### The maximum atomic spin moment, mean nearest-neighbour distance and work function of films that contain arsenic

I ran PBE calculations in the unnamed code for 8 films that contain arsenic, and the table below gives the maximum atomic spin moment, mean nearest-neighbour distance and work function that came out of them.

| crystal | crystal structure | film | max. spin moment of an atom (μB) | mean nearest-neighbour distance (Å) | work function (eV) |
|---|---|---|---|---|---|
| TiMnSbAs(11-20) | P3m1 | 3.7 Å | 3.605 | 2.54 | 5.035 |
| CoAs(010) | Pnma | 5.2 Å | 0.582 | 2.27 | 4.799 |
| HfCo2Ni2As2(001) | – | 8 Å, Co at the surface | 1.335 | 2.41 | 4.574 |
| CrAs(010) | Pnma | 5.4 Å | 2.861 | 2.45 | 4.551 |
| MnCuAs(010) | Pnma | 5.5 Å | 3.223 | 2.43 | 4.442 |
| GdCuAs2(100) | P4/nmm | 5.9 Å | 6.931 | 2.63 | 4.298 |
| Mn4Al2SbAs(100) | – | 10 Å, As at the surface | 3.287 | 2.54 | 4.195 |
| KFe2As2(101) | I4/mmm | 7.2 Å | 2.167 | 2.52 | 3.914 |

The mean nearest-neighbour distance follows the maximum atomic spin moment fairly well, in the sense that crystals whose maximum atomic spin moment is larger mostly have a larger mean nearest-neighbour distance too. An example that does not follow the pattern is MnCuAs(010), whose maximum atomic spin moment of 3.223 μB exceeds the 2.167 μB of KFe2As2(101), while the mean nearest-neighbour distance of MnCuAs(010) (2.43 Å) is smaller than that of KFe2As2(101) (2.52 Å). The largest maximum atomic spin moment belongs to GdCuAs2(100) and the smallest maximum atomic spin moment belongs to CoAs(010), with values of 6.931 μB and 0.582 μB.